Formation energy, maximum zone-centre phonon frequency without LO shift and elastic constant C11 for a set of crystals with the Heusler structure

We report calculated formation energy, maximum zone-centre phonon frequency without LO shift and elastic constant C11 for 9 crystals with the Heusler structure. Calculations used SevenNet-l3i5 in SevenNet.

```
crystal  formation energy (eV/atom)  max. phonon at Γ, no LO shift (cm⁻¹)  C11 (GPa)
CdFe2Ru                      0.3436                                172.27      147.3
FeRu2Bi                      0.3372                                147.73      171.8
Ni2OsSi                      0.1702                                166.57      157.8
ZnAg2Ge                      0.1094                                119.57       71.2
Co2PdGe                     -0.0571                                244.31      221.2
Fe2CoNi                     -0.0664                                252.80      214.2
Co2PtGe                     -0.0938                                229.11      246.6
Cu2PdSn                     -0.1492                                161.49       96.1
Ni2PtSn                     -0.2312                                191.73      152.4
```

Co2PtGe has the highest elastic constant C11 in the table (246.6 GPa), and ZnAg2Ge has the lowest elastic constant C11 (71.2 GPa). The data show a general trend of elastic constant C11 rising with maximum zone-centre phonon frequency without LO shift. Compared with FeRu2Bi, CdFe2Ru has a higher maximum zone-centre phonon frequency without LO shift (172.27 cm⁻¹ against 147.73 cm⁻¹), while its elastic constant C11 is lower (147.3 GPa against 171.8 GPa). The tendency is also broken by Fe2CoNi relative to Co2PtGe: maximum zone-centre phonon frequency without LO shift of 252.80 cm⁻¹ against 229.11 cm⁻¹, but elastic constant C11 of 214.2 GPa against 246.6 GPa, so the elastic constant C11 of Fe2CoNi is lower despite its higher maximum zone-centre phonon frequency without LO shift. The elastic constant C11 averages 227.3 GPa over the 3 entries that contain cobalt and 132.8 GPa over all other entries.